# Results for crystals that contain tin: maximum zone-centre phonon frequency without LO shift, minimum optical phonon frequency and elastic constant C12

This table contains maximum zone-centre phonon frequency without LO shift, minimum optical phonon frequency and elastic constant C12 of 9 crystals that contain tin, computed at the PET-OMAD-S level with UPET 0.3.1.

```
crystal     structure  max. phonon at Γ, no LO shift (cm⁻¹)  min. optical phonon at Γ (cm⁻¹)  C12 (GPa)
ScInSn2       Heusler                                102.06                             64.8       81.2
YCu2Sn        Heusler                                186.59                            118.4       75.9
CaRu4Sn6        I-42m                                272.12                             74.5       61.4
LiBe2GeSn      P4/nmm                                583.76                             59.3       58.7
LaSn3      Cu3Au type                                139.31                             50.0       53.9
MgAg2SnS4         I-4                                341.85                             38.0       51.9
Si4Ge7Sn5        P3m1                                409.35                             22.5       40.0
SnPb6S7           R-3                                205.65                             44.5       28.2
GeSnSe4           I-4                                274.12                             43.3        0.3
```

Where the elastic constant C12 is higher, the minimum optical phonon frequency is usually higher too. One exception is given by MgAg2SnS4 and SnPb6S7, with values of elastic constant C12 of 51.9 GPa and 28.2 GPa and values of minimum optical phonon frequency of 38.0 cm⁻¹ and 44.5 cm⁻¹. Here the crystal with the higher elastic constant C12, MgAg2SnS4, has the lower minimum optical phonon frequency.